## Sheets that contain iodine: electron affinity and minimum direct gap

The following table contains calculated electron affinity and minimum direct gap for 19 sheets that contain iodine. The calculations used PBEsol as implemented in GPAW 26.7.0.

```
crystal   electron affinity (eV)  minimum direct gap (eV)
ZnGeI4                     4.029                    2.003
ZnI2                       3.204                    2.887
ZnCdI4                     3.955                    2.233
RbI                        1.649                    4.010
Sb2PICl2                   4.103                    1.092
MgGeI4                     3.385                    2.578
BiI3                       3.925                    2.712
SnI2                       3.865                    2.353
GeIBr                      4.029                    2.703
CaI2                       2.920                    4.381
NbSeSI2                    3.825                    1.426
HgI2                       4.202                    1.951
SbAsI6                     3.959                    2.175
CdGeI4                     3.889                    2.404
HgGeI4                     4.785                    1.530
CuI                        2.649                    2.067
ScSbI6                     3.889                    2.228
ZrHfP2I2                   4.413                    1.963
CuTe2I                     4.169                    1.187
```

Where the minimum direct gap is larger, the electron affinity is mostly smaller. Although BiI3 has a larger minimum direct gap than CuI (2.712 eV and 2.067 eV), its electron affinity of 3.925 eV is larger than the 2.649 eV of CuI. The tendency is also not followed by GeIBr relative to NbSeSI2: with a larger minimum direct gap (2.703 eV as opposed to 1.426 eV), GeIBr has a larger electron affinity (4.029 eV as opposed to 3.825 eV). CaI2 has the largest minimum direct gap in the table, 4.381 eV. The smallest value, 1.092 eV, belongs to Sb2PICl2.